Here we look at 11 sheets that contain titanium. For each one, the electron affinity and ionisation energy were computed with LDA, using GPAW, and the results are collected in the table. Before these calculations, the crystal structures had been relaxed with a different method, PBE+D3(BJ).

```
crystal            form  electron affinity (eV)  ionisation energy (eV)
TiSnF8         2 layers                     7.1                    10.8
TiSeS          2 layers                     6.2                     6.4
Hf3TiS8        2 layers                     5.8                     6.3
Hf2TiS6        2 layers                     5.9                     6.3
TiSn3Se8       2 layers                     5.9                     6.0
TiSnSe4        2 layers                     5.7                     5.7
ZrTiSnSe6  single layer                     5.6                     5.7
TiS3           2 layers                     5.4                     5.6
TiPtSnSe6      2 layers                     5.2                     5.6
TiRhCl6        2 layers                     5.4                     5.5
TiIrBr6    single layer                     4.9                     5.0
```

Sort the rows by ionisation energy and the electron affinity mostly climbs along with it, so a higher ionisation energy usually means a larger electron affinity. The trend breaks for Hf3TiS8 and TiSn3Se8: Hf3TiS8 has a higher ionisation energy (6.3 eV, against 6.0 eV for TiSn3Se8), but the electron affinity of Hf3TiS8 is smaller, at 5.8 eV against 5.9 eV.